So what's in the table: 17 crystals that contain oxygen, with density, band gap, formation energy and mean nearest-neighbour distance for each, worked out using PBEsol in GPAW 26.7.0.

| crystal | structure | density (g/cm³) | band gap (eV) | formation energy (eV/atom) | mean nearest-neighbour distance (Å) |
|---|---|---|---|---|---|
| Zr3HfO8 | Pm-3m | 7.471 | 3.3 | −3.507 | 2.186 |
| Ba2SrTi3O9 | Cmmm | 5.816 | 1.8 | −3.197 | 2.134 |
| KZr2AlO6 | Amm2 | 3.185 | 3.3 | −2.855 | 1.962 |
| HfWO5 | I4mm | 5.447 | 1.5 | −2.564 | 1.863 |
| Sr2NbSbO6 | I4/m | 5.720 | 1.2 | −2.513 | 2.129 |
| Zr2HfPb3O9 | Cmmm | 8.834 | 2.3 | −2.506 | 2.191 |
| Ba2NbPbO6 | P4/mmm | 7.351 | 0.0 | −2.406 | 2.225 |
| ScAsO4 | I4_1/amd | 4.390 | 3.7 | −2.283 | 1.781 |
| YVPb2O6 | Amm2 | 7.079 | 2.3 | −2.207 | 1.975 |
| BaHfAs2O8 | P-3m1 | 5.030 | 3.7 | −2.185 | 1.825 |
| MgVSbO6 | Cm | 4.636 | 1.9 | −2.027 | 1.838 |
| MoO2 | rutile | 6.314 | 0.0 | −1.799 | 1.991 |
| MgSb2O6 | C2/m | 5.426 | 1.5 | −1.656 | 1.937 |
| SrSeO4 | F-43m | 3.687 | 3.0 | −1.405 | 1.893 |
| NbIr2RuO8 | Cmm2 | 9.073 | 0.0 | −1.397 | 1.964 |
| Hf2SiO | R-3m | 11.079 | 0.0 | −1.311 | 2.395 |
| ZnNiO2 | Cm | 5.738 | 0.0 | −0.915 | 1.926 |

Roughly speaking, crystals with a higher density tend to have a larger mean nearest-neighbour distance too. It doesn't hold for HfWO5 compared with KZr2AlO6. Its density is higher (5.447 g/cm³ against 3.185 g/cm³), yet its mean nearest-neighbour distance, at 1.863 Å, is smaller than that of KZr2AlO6, at 1.962 Å. Hf2SiO has the largest mean nearest-neighbour distance here, 2.395 Å. At the other end is ScAsO4, with 1.781 Å. Band gaps calculated with PBEsol are usually smaller than measured ones.